**Crystals of space group R-3m that contain carbon: bulk modulus and maximum zone-centre phonon frequency without LO shift**

We calculate the bulk modulus and maximum zone-centre phonon frequency without LO shift of 15 crystals of space group R-3m that contain carbon with SevenNet-0, using SevenNet, and collect the results below.

```
crystal    bulk modulus (GPa)  max. phonon at Γ, no LO shift (cm⁻¹)
Ta4NbC5                308.82                                   611
Hf3WC4                 272.86                                   656
ZrTaCN                 272.67                                   534
TiCrC2                 268.76                                   771
Hf5CN4                 267.44                                   539
NbCrC2                 248.44                                   659
Hf6AlC7                243.15                                   737
ScTaC2                 242.22                                   715
TaVCN                  242.06                                   535
Zr4C3O                 226.80                                   615
Hf4C3O                 226.20                                   606
Nb2SiC                 197.35                                   570
ErVC2                  193.63                                   634
Hf8C5                  182.26                                   667
Zr4HfP3C2              150.31                                   432
```

We see no clear trend linking the maximum zone-centre phonon frequency without LO shift to the bulk modulus in these data. Hf3WC4 and Hf8C5 agree closely in maximum zone-centre phonon frequency without LO shift at 656 cm⁻¹ and 667 cm⁻¹, but their bulk moduli of 272.86 GPa and 182.26 GPa are clearly apart.

Ta4NbC5 has the highest bulk modulus in the table, at 308.82 GPa, and Zr4HfP3C2 the lowest, at 150.31 GPa. The mean bulk modulus is 266.44 GPa over the 4 crystals that contain tantalum and 225.20 GPa over the others.